For 7 crystals that contain gadolinium, the density and volume per atom given here were computed at the PET-OMat-S level using UPET 0.3.1. The mean atomic mass given in the table is derived from the composition alone.

```
crystal         structure  mean atomic mass (u)  density (g/cm³)  volume per atom (Å³)
GdP             rock salt                 94.11             6.61                 23.63
GdRh2         cubic Laves                121.02            11.11                 18.10
GdRu2         cubic Laves                119.80            11.00                 18.08
GdRu2Si2           I4/mmm                 83.11             8.13                 16.97
Gd2Fe3Ru3Si4         P2/m                 74.80             8.12                 15.30
GdC2               I4/mmm                 60.42             6.88                 14.59
GdVO4            I4_1/amd                 45.36             5.29                 14.24
```

The volume per atom is largest for GdP and smallest for GdVO4, with values of 23.63 Å³ and 14.24 Å³ respectively. Crystals with a larger volume per atom tend to have a higher mean atomic mass as well, although the trend is not without exceptions. One departure concerns GdP and GdRh2. The volume per atom is 23.63 Å³ for GdP and 18.10 Å³ for GdRh2, while the mean atomic mass is 94.11 u and 121.02 u respectively, so the mean atomic mass of GdP is lower despite the larger volume per atom.